Work function, surface energy and density of states near the Fermi level in a set of films with (100) faces

For 14 films with (100) faces, the table gives the work function, surface energy and density of states near the Fermi level. These values come from calculations with PBE, carried out in Quantum ESPRESSO 7.5.

| crystal | crystal structure | film | work function (eV) | surface energy (J/m²) | DOS within 0.2 eV of the Fermi level (states/eV per atom) |
|---|---|---|---|---|---|
| Li2NiAuO4(100) | I-4m2 | 10.8 Å | 4.979 | 0.15 | 0.3 |
| NiSi(100) | Pnma | 10.4 Å | 4.838 | 2.09 | 0.4 |
| Cu6Pt(100) | C2/m | 4.3 Å | 4.677 | 1.41 | 0.4 |
| V2CoRuSi2(100) | Pmn2_1 | 7.4 Å | 4.668 | 2.55 | 0.8 |
| WMo4(100) | C2/m | 12.9 Å | 4.155 | 2.95 | 0.7 |
| Ti5C2N3(100) | C2/m | 8.7 Å | 4.143 | 3.85 | 0.5 |
| NbWMo(100) | Fmm2 | 8.0 Å | 4.025 | 3.27 | 1.0 |
| NbW2(100) | Fmmm | 4.8 Å | 3.936 | 3.42 | 1.4 |
| ZrVSi(100) | P4/nmm | 7.4 Å | 3.906 | 2.46 | 0.9 |
| Hf2AlNi2(100) | P4/mbm | 10.5 Å | 3.781 | 2.17 | 0.8 |
| Zr2HfN3(100) | P2_1/m | 11.2 Å | 3.774 | 2.42 | 0.4 |
| TaV(100) | P2_1/m | 5.5 Å | 3.663 | 2.58 | 1.4 |
| Nb2CN(100) | C2/m | 13.4 Å | 3.458 | 1.33 | 0.4 |
| Sr2TiNbO6(100) | I4/m | 11.3 Å | 2.997 | 1.10 | 0.3 |

No crystal in the table exceeds Ti5C2N3(100) in surface energy, which reaches 3.85 J/m² there, and none falls below Li2NiAuO4(100), at 0.15 J/m². There is a tendency here: where the density of states near the Fermi level is higher, the surface energy is mostly higher as well. The tendency does not always hold. For ZrVSi(100) the density of states near the Fermi level is 0.9 states/eV per atom, for Ti5C2N3(100) it is 0.5 states/eV per atom. The surface energy of ZrVSi(100) is 2.46 J/m², which is lower than the 3.85 J/m² of Ti5C2N3(100).